# Point defects in crystals that contain silicon compared by change in volume per atom and distance to the site's neighbours

Below are the change in volume per atom and distance to the site's neighbours of 9 point defects in crystals that contain silicon. All values come from LDA calculations run in SIESTA.

```
crystal	crystal structure	defect	change in volume (%)	mean distance to neighbours (Å)
Si6SnC	P-42m	16.7% In	6.70	2.547
Si3Ge5	P3m1	16.7% Sb	5.33	2.678
Si3N4	P6_3/m	12.5% C	2.75	1.829
NbSi3C4	P3m1	25% N	2.03	2.118
CaSi2	R-3m	6.25% Al	1.18	2.382
SiO2	rutile	6.25% N	0.93	1.787
Si4Sn	C2/m	25% Bi	0.66	2.683
SiC	P6_3mc	25% Ni	-0.44	1.892
Si3Sn	C2/m	25% Ga	-3.27	2.468
```

The change in volume per atom is largest for Si6SnC with 16.7% In (6.70 %) and smallest for Si3Sn with 25% Ga (-3.27 %). The distance to the site's neighbours does not follow the change in volume per atom in any obvious way here.